**Sheets that contain tellurium: mean nearest-neighbour distance, layer spacing and interlayer binding energy**

For 7 sheets that contain tellurium, the mean nearest-neighbour distance, layer spacing and interlayer binding energy given below were calculated with SevenNet-l3i5+D3(BJ), using SevenNet.

```
crystal                       form  mean nearest-neighbour distance (Å)  layer spacing (Å)  binding energy of the two layers (J/m²)
MoTeSe     turned 180°, Se over Mo                                2.602               6.67                                    0.564
GaInTe2    turned 180°, Te over Te                                2.698               9.44                                    0.175
Sb2TeSe2   turned 180°, Se over Te                                2.904              10.81                                    0.213
Sb2Te2Se   turned 180°, Se over Te                                2.944              11.13                                    0.210
Bi2TeSe2   turned 180°, Se over Te                                2.944              10.03                                    0.358
BiSbTe2Se     parallel, Te over Te                                3.010              11.15                                    0.211
Bi2Te3     turned 180°, Te over Te                                3.094              11.49                                    0.216
```

The table shows a tendency for the mean nearest-neighbour distance to rise with the layer spacing. Although Sb2TeSe2 has a larger layer spacing than Bi2TeSe2 (10.81 Å and 10.03 Å), its mean nearest-neighbour distance of 2.904 Å is smaller than the 2.944 Å of Bi2TeSe2. The mean nearest-neighbour distance is largest for Bi2Te3, at 3.094 Å, and smallest for MoTeSe, at 2.602 Å.